### A table of minimum direct gaps for crystals of four elements

The values in the table below are the minimum direct gaps of 8 crystals of four elements, calculated with r2SCAN0 using VASP. The crystal structures themselves had been relaxed beforehand with PBEsol. Unlike the other columns, the mean atomic mass was not calculated but simply taken from the formula.

| crystal | structure | minimum direct gap (eV) | mean atomic mass (u) |
|---|---|---|---|
| HfTiSn2O8 | C2/m | 4.898 | 49.31 |
| Al2GaInO6 | P-6m2 | 4.860 | 33.45 |
| Sc2AlBiO6 | P-6m2 | 4.122 | 42.19 |
| Sc2AlInN4 | P-4m2 | 3.945 | 35.97 |
| ScBiTeO2 | I4mm | 3.356 | 82.71 |
| TaCu3As2I2 | Cmm2 | 2.392 | 96.90 |
| Zn2HgTe2S | P3m1 | 1.438 | 103.10 |
| AlIn4BP6 | P3m1 | 0.972 | 56.91 |

Of all the crystals in the table, HfTiSn2O8 has the largest minimum direct gap, at 4.898 eV, while AlIn4BP6 has the smallest, at 0.972 eV. The mean atomic mass and the minimum direct gap broadly run against each other here, so that a higher mean atomic mass usually comes with a smaller minimum direct gap. HfTiSn2O8 and Sc2AlInN4 go against the trend. With a mean atomic mass of 49.31 u, HfTiSn2O8 lies above Sc2AlInN4 at 35.97 u, while its minimum direct gap is larger, at 4.898 eV against 3.945 eV. The same happens with TaCu3As2I2 and AlIn4BP6. At 96.90 u, TaCu3As2I2 has a higher mean atomic mass than AlIn4BP6 (56.91 u), but its minimum direct gap (2.392 eV) is still larger than that of AlIn4BP6 (0.972 eV). Averaged over the 4 crystals that contain oxygen, the minimum direct gap is 4.309 eV, compared with 2.187 eV for the rest.